Films with (110) faces compared by minimum direct gap, electron affinity and ionisation energy

Here we look at 11 films with (110) faces. For each one, the minimum direct gap, electron affinity and ionisation energy were computed with LDA, using VASP, and the results are collected in the table. Before these calculations, the crystal structures had been relaxed with a different method, PBE.

| crystal | crystal structure | film | minimum direct gap (eV) | electron affinity (eV) | ionisation energy (eV) |
|---|---|---|---|---|---|
| SiGeO4(110) | C222_1 | 15.2 Å | 3.850 | 4.8 | 8.560 |
| BN(110) | zinc blende | 10.3 Å | 2.871 | 4.6 | 6.952 |
| MgTe(110) | zinc blende | 6.9 Å | 2.308 | 3.6 | 5.877 |
| GaSb(110) | zinc blende | 4.4 Å | 1.206 | 4.2 | 5.047 |
| GeO2(110) | rutile | 15.9 Å | 1.185 | 6.9 | 8.130 |
| CdS(110) | zinc blende | 18.8 Å | 1.135 | 5.0 | 6.182 |
| GaP(110) | zinc blende | 5.8 Å | 0.818 | 5.2 | 5.606 |
| GaAs(110) | zinc blende | 10.2 Å | 0.773 | 4.4 | 5.127 |
| CdPdO2(110) | Pmna | 3.5 Å | 0.688 | 5.3 | 5.875 |
| InSb(110) | zinc blende | 11.7 Å | 0.411 | 4.3 | 4.740 |
| InAs(110) | zinc blende | 13.1 Å | 0.388 | 4.7 | 5.062 |

Of all the crystals listed, SiGeO4(110) has the largest minimum direct gap and InAs(110) the smallest minimum direct gap, with 3.850 eV and 0.388 eV. Sort the rows by ionisation energy and the minimum direct gap mostly climbs along with it, so a higher ionisation energy usually means a larger minimum direct gap. CdPdO2(110) and GaSb(110) run against this tendency. CdPdO2(110) has the higher ionisation energy of the two (5.875 eV and 5.047 eV), while its minimum direct gap is smaller (0.688 eV and 1.206 eV). A second case worth looking at involves GeO2(110) and MgTe(110). Here GeO2(110) has the higher ionisation energy, with 8.130 eV against 5.877 eV for MgTe(110). Its minimum direct gap, however, is smaller, at 1.185 eV compared with 2.308 eV for MgTe(110).